**Films with (11-20) faces, calculated ionisation energy, mean nearest-neighbour distance and surface energy**

We ran HSE06 calculations in VASP for 14 films with (11-20) faces and report their ionisation energy, mean nearest-neighbour distance and surface energy in the following table.

```
crystal           crystal structure    film  ionisation energy (eV)  mean nearest-neighbour distance (Å)  surface energy (J/m²)
MgSnPbSe3(11-20)               P3m1   6.2 Å                   4.865                                2.645                   0.43
Ge2TeSe(11-20)                  R3m   4.1 Å                   5.275                                2.621                   0.17
ZnAlSbTe(11-20)                 R3m   4.3 Å                   5.725                                2.603                   0.37
KZnP(11-20)                P6_3/mmc   4.0 Å                   3.212                                2.528                   0.45
Ga4CdSb4S(11-20)                R3m   4.3 Å                   5.341                                2.523                   0.39
AlInAs2(11-20)                 P3m1  12.4 Å                   5.496                                2.489                   0.54
SrZn2P2(11-20)                P-3m1   4.0 Å                   4.511                                2.481                   0.67
AlCdAsSe(11-20)                 R3m   6.2 Å                   5.859                                2.451                   0.54
MgS(11-20)                 wurtzite  14.1 Å                   7.182                                2.410                   0.59
ZnHgS2(11-20)                   R3m   7.9 Å                   6.476                                2.348                   0.25
SrGeTeO6(11-20)                P312   5.1 Å                   7.100                                1.867                   0.99
GaSiO3(11-20)                 P-31m   9.4 Å                   8.194                                1.756                   1.19
AlBPN(11-20)                   P3m1   6.3 Å                   5.765                                1.689                   1.39
AlBN2(11-20)                    R3m   8.5 Å                   5.778                                1.589                   1.27
```

In most cases, the crystal with the higher ionisation energy has the smaller mean nearest-neighbour distance. Against the tendency, the mean nearest-neighbour distance of ZnAlSbTe(11-20) is larger than that of SrZn2P2(11-20) (2.603 Å against 2.481 Å), even though ZnAlSbTe(11-20) has the higher ionisation energy (5.725 eV against 4.511 eV). GaSiO3(11-20) has the highest ionisation energy in the table, 8.194 eV, and KZnP(11-20) the lowest, 3.212 eV.